# Band gap, lattice parameter a and density of crystals of space group P-43m that contain selenium

Calculated band gap, lattice parameter a and density of 10 crystals of space group P-43m that contain selenium (LDA, GPAW). The mean atomic mass column comes from the formula alone.

| crystal | band gap (eV) | a (Å) | mean atomic mass (u) | density (g/cm³) |
|---|---|---|---|---|
| Hg4Te3Se | 0.00 | 6.340 | 158 | 8.237 |
| ZnHg3Se4 | 0.00 | 5.939 | 123 | 7.792 |
| Cd4Te3Se | 0.48 | 6.290 | 114 | 6.082 |
| Zn3HgSe4 | 0.61 | 5.682 | 89 | 6.449 |
| TaCu3Se4 | 0.31 | 5.478 | 86 | 6.943 |
| NbCu3Se4 | 1.31 | 5.513 | 75 | 5.940 |
| Cu3AsSe4 | 0.00 | 5.471 | 73 | 5.895 |
| VCu3Se4 | 0.81 | 5.440 | 70 | 5.751 |
| Cu3PSe4 | 0.00 | 5.395 | 67 | 5.683 |
| Be4Se3S | 2.33 | 5.018 | 38 | 4.008 |

On the whole, the mean atomic mass is higher where the density is higher. The trend does not hold for TaCu3Se4 and Cd4Te3Se. TaCu3Se4 has the higher density, 6.943 g/cm³ against 6.082 g/cm³, but its mean atomic mass is lower, 86 u against 114 u.

Although its atoms are heavier, Cd4Te3Se is the less dense of the two. Its volume per atom, 31.103 Å³ against 20.554 Å³ for TaCu3Se4, accounts for this. The mean density is 7.493 g/cm³ among the 3 crystals that contain mercury and 5.757 g/cm³ among the others. The density ranges from 4.008 g/cm³ for Be4Se3S to 8.237 g/cm³ for Hg4Te3Se.